Below are 10 crystals with the fluorite structure that contain oxygen. For each one, the table shows the density and lattice parameter a that come out of our PBE calculations in VASP.

```
crystal,density (g/cm³),a (Å)
SnO2,7.34,5.1483
IrO2,12.20,4.9608
ZrO2,6.10,5.1182
CeO2,7.01,5.4637
MnO2,5.30,4.7775
PdO2,7.33,5.0051
MoO2,6.98,4.9554
VO2,5.13,4.7531
TbO2,8.34,5.3372
SiO2,4.15,4.5830
```

Of all these crystals, SiO2 shows the lowest density at 4.15 g/cm³, while IrO2 reaches 12.20 g/cm³, the highest density here. If we compare any two crystals, the one with the higher density most often has the larger lattice parameter a as well. Not every pair follows it. IrO2 has a density of 12.20 g/cm³ and CeO2 one of 7.01 g/cm³, but the lattice parameter a of IrO2 is 4.9608 Å, which is smaller than the 5.4637 Å of CeO2.